**Calculated minimum direct gap and electron affinity of films with (110) faces that contain arsenic**

The table below lists the minimum direct gap and electron affinity of 6 films with (110) faces that contain arsenic, calculated with r2SCAN in VASP 6.6.1. All calculations start from structures relaxed beforehand with PBE.

| crystal | crystal structure | film | minimum direct gap (eV) | electron affinity (eV) |
|---|---|---|---|---|
| AlAs(110) | zinc blende | 4.1 Å | 2.503 | 3.6 |
| Al3SbAs2(110) | – | 12 Å, Sb at the surface | 1.321 | 4.2 |
| InAs(110) | zinc blende | 6.6 Å | 1.092 | 4.4 |
| In2SbAs(110) | – | 9 Å, As at the surface | 0.797 | 4.2 |
| Ge6As2N4O3(110) | – | 9 Å, As at the surface | 0.549 | 5.1 |
| In2BiAs(110) | – | 10 Å, As at the surface | 0.265 | 4.5 |

For most pairs of crystals, the one with the larger electron affinity has the smaller minimum direct gap. One counterexample is InAs(110), whose electron affinity of 4.4 eV is larger than that of In2SbAs(110) (4.2 eV). Its minimum direct gap of 1.092 eV is nevertheless larger than the 0.797 eV found for In2SbAs(110). The largest electron affinity in the table belongs to Ge6As2N4O3(110) (5.1 eV), the smallest to AlAs(110) (3.6 eV).